We calculated the layer spacing and mean nearest-neighbour distance of 6 sheets that contain selenium with SevenNet-0+D3(BJ), using SevenNet 0.13.0, and collected the results in the table below.

```
crystal                      form  layer spacing (Å)  mean nearest-neighbour distance (Å)
AlAuSe2                  2 layers             5.4816                                2.437
GaTlSeS                  2 layers             7.8729                                2.528
ZnSnSe2                  2 layers             7.6284                                2.560
GaInSe2      parallel, Se over In             8.2563                                2.568
NaSbTeSe                 2 layers            12.4366                                2.781
Bi2Sb2Te5Se              3 layers            10.0685                                3.025
```

For the mean nearest-neighbour distance, the range runs from 2.437 Å for AlAuSe2 up to 3.025 Å for Bi2Sb2Te5Se. There is a tendency for a larger layer spacing to come with a larger mean nearest-neighbour distance, with some exceptions. One exception is GaTlSeS compared with ZnSnSe2: GaTlSeS has the larger layer spacing of the two (7.8729 Å against 7.6284 Å), yet its mean nearest-neighbour distance is smaller (2.528 Å against 2.560 Å).